I calculated the volumes per atom of 13 crystals that contain germanium with SevenNet-l3i5, using SevenNet, and put the results in the table below. The mean atomic mass in the table is taken from the formula and is not a calculation result.

| crystal | structure | volume per atom (Å³) | mean atomic mass (u) |
|---|---|---|---|
| Hf2Ti2Si3Ge | Pm | 16.488 | 76 |
| SiGe2Sn | R3m | 25.270 | 73 |
| Si3GeSn2 | I-4m2 | 25.848 | 66 |
| Hf2GeO6 | C222 | 22.242 | 58 |
| Si3Ge5 | P-43m | 22.346 | 56 |
| ZrHf2GeO8 | C2/m | 12.075 | 54 |
| Cd4SiGeO8 | P3m1 | 14.194 | 48 |
| Si6GeSn | P-42m | 22.470 | 45 |
| MgGe2TeO6 | Fm-3m | 11.896 | 39 |
| Si3Ge | Pmn2_1 | 21.195 | 39 |
| GeAsO3 | Fm-3m | 11.762 | 39 |
| SiGe3O8 | R-3 | 8.599 | 31 |
| Si2GeCO8 | P3 | 14.101 | 22 |

The mean atomic mass and the volume per atom follow each other fairly well: a higher mean atomic mass mostly means a larger volume per atom, with some exceptions. I'd point to Hf2Ti2Si3Ge and Si6GeSn as one exception. The mean atomic mass is 76 u for Hf2Ti2Si3Ge and 45 u for Si6GeSn, while the volume per atom is 16.488 Å³ for Hf2Ti2Si3Ge and 22.470 Å³ for Si6GeSn, so the volume per atom of Hf2Ti2Si3Ge is smaller despite its higher mean atomic mass. Of all the entries, Si3GeSn2 comes out with the largest volume per atom (25.848 Å³), while the smallest volume per atom belongs to SiGe3O8 (8.599 Å³). The mean volume per atom is 24.529 Å³ among the 3 crystals that contain tin, against 15.490 Å³ among those that don't.